**Calculated electron affinity and minimum direct gap of films that contain sulfur**

Using GPAW 26.7.0 and PBE0@PBE, we calculated the electron affinity and minimum direct gap of 13 films that contain sulfur, and the table that follows lists them for each crystal. Before these calculations, all structures were relaxed with a different method, PBE.

| crystal | crystal structure | film | electron affinity (eV) | minimum direct gap (eV) |
|---|---|---|---|---|
| AlAgSeS(010) | Cc | 4.2 Å | 2.911 | 4.725 |
| SrS(110) | rock salt | 8.6 Å | 1.439 | 3.864 |
| NaYS2(11-20) | R-3m | 6.0 Å | 1.954 | 3.642 |
| Cd2TeS(11-20) | R3m | 4.4 Å | 3.108 | 3.514 |
| SnS2(110) | I-42d | 6.5 Å | 4.314 | 3.446 |
| MgPbSeS(11-20) | R3m | 8.1 Å | 2.743 | 3.425 |
| Al2SeS(100) | Pmn2_1 | 7.5 Å | 3.773 | 3.132 |
| Ge4Se5S3(100) | C2 | 15.3 Å | 3.773 | 2.988 |
| Al2CS(11-20) | R3m | 6.9 Å | 3.136 | 2.704 |
| Pb2SeS(11-20) | R-3m | 8.6 Å | 2.976 | 2.553 |
| ZnS(10-10) | P6_3mc | 4.4 Å | 3.588 | 2.513 |
| PtS(101) | P4_2/mmc | 9.2 Å | 4.739 | 2.079 |
| HfSnS4(110) | I4_1/a | 6.6 Å | 4.955 | 1.483 |

If you plot the minimum direct gap against the electron affinity, most points follow a falling trend, so a larger electron affinity usually means a smaller minimum direct gap. Not every pair follows the trend. Compare SnS2(110) and Pb2SeS(11-20): the electron affinity is 4.314 eV for SnS2(110) and 2.976 eV for Pb2SeS(11-20), while the minimum direct gap is 3.446 eV and 2.553 eV, so here the minimum direct gap is larger for the crystal whose electron affinity is larger.